Point defects in crystals that contain gallium, calculated maximum shift of a host atom, outward shift of the neighbours, density of states near the Fermi level and defect formation energy

This page collects calculated maximum shift of a host atom, outward shift of the neighbours, density of states near the Fermi level and defect formation energy for 14 point defects in crystals that contain gallium. The calculations used PBEsol in VASP 6.6.1.

```
crystal      crystal structure                                              defect  max. shift of a host atom (Å)  mean outward shift of neighbours (Å)  DOS within 0.4 eV of the Fermi level (states/eV per atom)  defect formation energy (eV)
Ta4GaSe8                 F-43m          Se vacancy (3-fold site), cell of 25 atoms                           0.17                                 -0.16                                                       0.36                          3.41
Ga2PN                     P3m1                         N vacancy, cell of 35 atoms                           0.83                                 -0.08                                                       0.15                          1.72
AlGaRu2                 P4/mmm                        Al vacancy, cell of 31 atoms                           0.05                                 -0.05                                                       0.88                          4.44
Ga2AsN                     R3m                 Ga-on-As antisite, cell of 28 atoms                           0.18                                 -0.03                                                       0.18                          0.82
SrGa2                   P6/mmm                        Sr vacancy, cell of 23 atoms                           0.01                                 -0.01                                                       0.52                          3.32
Al3GaAs2N2                 R3m  Ga-on-As antisite (next to 4 Al), cell of 32 atoms                           0.10                                  0.02                                                       0.16                          1.08
Mg2GaNi3                  R-3m                 Ga-on-Ni antisite, cell of 24 atoms                           0.09                                  0.04                                                       0.49                         -0.07
LiGa2Pd                Heusler                 Pd-on-Ga antisite, cell of 32 atoms                           0.12                                  0.05                                                       0.28                         -0.16
Zr2Ga                   I4/mcm                 Zr-on-Ga antisite, cell of 24 atoms                           0.06                                  0.05                                                       0.92                          0.58
GaIn2Te3                 P-3m1                 Te-on-In antisite, cell of 24 atoms                           0.07                                  0.07                                                       0.43                          0.90
GaIn2Sb3                  P3m1                 In-on-Ga antisite, cell of 24 atoms                           0.14                                  0.11                                                       0.05                         -0.01
Ga6PN5                    P3m1          Ga vacancy (site 6 of 6), cell of 35 atoms                           0.29                                  0.28                                                       0.20                          4.59
GaBSbN                    P3m1                        Ga vacancy, cell of 35 atoms                           0.41                                  0.41                                                       0.13                         -0.62
Al4Ga2As3N3               P3m1   As-on-N antisite (next to 4 Al), cell of 36 atoms                           0.54                                  0.42                                                       0.13                          1.06
```

The Zr-on-Ga antisite in Zr2Ga has the highest density of states near the Fermi level here (0.92 states/eV per atom). The In-on-Ga antisite in GaIn2Sb3 has the lowest (0.05 states/eV per atom). A larger maximum shift of a host atom mostly goes with a lower density of states near the Fermi level here. An example against the trend: the Se vacancy in Ta4GaSe8 has a maximum shift of a host atom of 0.17 Å, the Ga-on-As antisite in Al3GaAs2N2 one of 0.10 Å. The density of states near the Fermi level of the Se vacancy in Ta4GaSe8 is 0.36 states/eV per atom, which is higher than 0.16 states/eV per atom for the Ga-on-As antisite in Al3GaAs2N2. The mean density of states near the Fermi level is 0.16 states/eV per atom for the 6 crystals that contain nitrogen. It is 0.49 states/eV per atom for all other entries.

No charged defects are considered. Each energy is for atoms exchanged with the pure elements.